Computed minimum direct gap, electron affinity and ionisation energy of films with (11-20) faces that contain phosphorus

The table lists the minimum direct gap, electron affinity and ionisation energy of 16 films with (11-20) faces that contain phosphorus, calculated with LDA in GPAW 26.7.0. The calculations use geometries relaxed earlier with PBEsol.

\begin{tabular}{lrrrrr}
\hline
crystal & crystal structure & film & minimum direct gap (eV) & electron affinity (eV) & ionisation energy (eV) \\
\hline
CsKZn2P2(11-20) & – & 8 Å, Cs at the surface & 1.1 & 2.1 & 3.17 \\
BaSrPI(11-20) & R3m & 9.2 Å & 1.2 & 2.3 & 3.48 \\
B10Sb2P3N5(11-20) & – & 7 Å, Sb at the surface & 0.7 & 4.3 & 4.67 \\
KNaZn2P2(11-20) & – & 8 Å, Na at the surface & 1.4 & 3.5 & 4.87 \\
Mg2PCl(11-20) & P-6m2 & 11.2 Å & 1.4 & 3.8 & 5.13 \\
In2PN(11-20) & R3m & 5.7 Å & 0.7 & 4.8 & 5.16 \\
BeGeAsP(11-20) & R3m & 7.5 Å & 0.7 & 4.9 & 5.18 \\
Ga3SbAsP(11-20) & P3m1 & 6.1 Å & 0.3 & 5.0 & 5.20 \\
In2AsP(11-20) & R3m & 8.5 Å & 1.0 & 4.3 & 5.25 \\
GaTlAsP(11-20) & P3m1 & 6.1 Å & 0.8 & 4.9 & 5.29 \\
Ga2AsP(11-20) & R3m & 7.8 Å & 1.6 & 4.3 & 5.35 \\
Al2InAsP2(11-20) & P3m1 & 6.0 Å & 0.6 & 5.1 & 5.53 \\
AlInP2(11-20) & R3m & 6.0 Å & 0.5 & 5.0 & 5.54 \\
GaP(11-20) & wurtzite & 7.7 Å & 1.9 & 4.0 & 5.68 \\
AlGaPN(11-20) & P3m1 & 3.5 Å & 2.5 & 3.4 & 5.84 \\
Al3AsP2(11-20) & P3m1 & 3.9 Å & 2.2 & 4.0 & 6.07 \\
\hline
\end{tabular}

Across the table, AlGaPN(11-20) is at the top end of the minimum direct gap range with 2.5 eV, and Ga3SbAsP(11-20) is at the bottom end with 0.3 eV. As a rule, the electron affinity falls as the minimum direct gap rises, although individual crystals deviate. Compare Al3AsP2(11-20) and CsKZn2P2(11-20): the minimum direct gap is 2.2 eV for Al3AsP2(11-20) and 1.1 eV for CsKZn2P2(11-20), so Al3AsP2(11-20) has the larger minimum direct gap. Its electron affinity is nevertheless larger, at 4.0 eV against 2.1 eV. Crystals that contain indium, 4 in total, average 0.7 eV in minimum direct gap, compared with 1.3 eV for the remaining ones.